We calculated Poisson's ratio, Debye temperature and elastic constant C44 for 7 crystals that contain iron. The method was PET-OMat-S and the program was UPET. The results are collected in the table below. The mean atomic mass is not a calculated result. It follows directly from the formula of each crystal.

```
crystal       structure  mean atomic mass (u)  Poisson's ratio  elastic Debye temperature (K)  C44 (GPa)
FeCo8Se8          Fm-3m                    68             0.31                            317       36.9
MnFe6Pt          P4/mmm                    73             0.31                            379      105.1
FeRu6Sb          P4/mmm                    98             0.29                            404      108.7
ZnFe2HgSb4        P-3m1                   108             0.32                            231       26.1
Fe3PdIr3             R3                   122             0.30                            344       78.5
FeSe          NiAs type                    67             0.41                            225       17.0
Fe3Co4Ni2Ge3      P-3m1                    62             0.42                            262       26.9
```

FeRu6Sb has the highest elastic constant C44 in the table, 108.7 GPa. At the other end, FeSe has the lowest elastic constant C44, 17.0 GPa. If we sort the crystals by elastic constant C44, they stand in the same order as when sorted by Debye temperature. There is no exception.